Listed below are the formation energy, effective electron mass and effective hole mass of 7 crystals that contain antimony, as calculated using PBE and the VASP code.

| crystal | structure | formation energy (eV/atom) | electron mass (mₑ) | hole mass (mₑ) |
|---|---|---|---|---|
| Al2Ga3Sb2As3 | Imm2 | -0.29 | 0.03 | 0.26 |
| Cs3Sb | Fm-3m | -0.34 | 0.15 | 0.76 |
| Ba2NaLiSb2 | P-62m | -0.88 | 0.26 | 0.22 |
| CsAu3SbCl | P3m1 | -0.36 | 0.21 | 0.33 |
| AlSb | wurtzite | -0.16 | 0.15 | 0.19 |
| Ca4Sb2O | I4/mmm | -1.63 | 0.22 | 0.25 |
| Al3In2Sb5 | R3m | -0.13 | 0.03 | 0.08 |

The highest formation energy in the table is that of Al3In2Sb5, at -0.13 eV/atom, whereas Ca4Sb2O, at -1.63 eV/atom, has the lowest. For most of the crystals, a higher formation energy goes together with a smaller effective electron mass. One departure from the trend involves Ba2NaLiSb2 and Ca4Sb2O: Ba2NaLiSb2 has the higher formation energy of the two (-0.88 eV/atom versus -1.63 eV/atom) but the larger effective electron mass (0.26 mₑ versus 0.22 mₑ).